Elastic constant C13 and shear modulus of crystals of space group P3m1

For 18 crystals of space group P3m1, the elastic constant C13 and shear modulus were calculated with r2SCAN in the unnamed code and are given in the table. No calculation lies behind the mean atomic mass. The formula fixes it.

```
crystal     C13 (GPa)  mean atomic mass (u)  shear modulus (GPa)
Zn5CdTe6         26.1                   100                   22
Y3Sc2InSb6       46.4                   100                   31
Zn5HgTe5S        29.5                   100                   22
AlIn3Sb3N        34.1                    94                   14
Cd4SeS3          42.5                    78                   16
Ga3InAs4         29.3                    78                   40
LiCuIBr          16.7                    69                    9
Ta2NbSiC4       150.4                    66                   88
SrCdSnH2         18.4                    64                   26
Ga3InP4          35.5                    56                   49
Al6SbAs5         35.1                    55                   42
GaInN2           96.1                    53                   75
Al4SbAs2P        33.6                    51                   41
AlNiCu           93.4                    50                   60
Ga3InN4          95.9                    48                   91
Mg3TeS2          31.3                    44                   18
MgZnO2          102.1                    30                   46
Al5GaP3N3        72.4                    28                   68
```

Shear modulus and elastic constant C13 tend to rise together in this table. The tendency fails for Ga3InAs4 and Cd4SeS3. Although Ga3InAs4 has the higher shear modulus (40 GPa against 16 GPa), its elastic constant C13 is lower (29.3 GPa against 42.5 GPa). Elastic constant C13 ranges from 16.7 GPa for LiCuIBr to 150.4 GPa for Ta2NbSiC4. Replacing one element by the next one down its group lowers the elastic constant C13 each time: Ga3InN4 95.9 GPa, Ga3InP4 35.5 GPa, Ga3InAs4 29.3 GPa.